# Maximum atomic spin moment and density of states near the Fermi level of crystals of space group R3m that contain nitrogen

Below are 6 crystals of space group R3m that contain nitrogen. For each, the maximum atomic spin moment and density of states near the Fermi level are given. The values come from PBE calculations in CP2K. The atomic positions and cells were relaxed with PBEsol before this step.

```
crystal	max. spin moment of an atom (μB)	DOS within 0.2 eV of the Fermi level (states/eV per atom)
Ti2Cr2MoN5	0.00	1.0
HfTi2Cr2N5	0.00	0.9
Hf2VMo2N5	0.00	0.5
Zr2VMo2N5	0.92	0.5
NaTiBrN	1.02	0.3
NbCrCN	2.20	0.3
```

There is a negative tendency. Where the maximum atomic spin moment is larger, the density of states near the Fermi level is mostly lower. Of the crystals listed, 3 contain molybdenum. Mean maximum atomic spin moment: 0.31 μB. Mean for the remainder: 1.07 μB.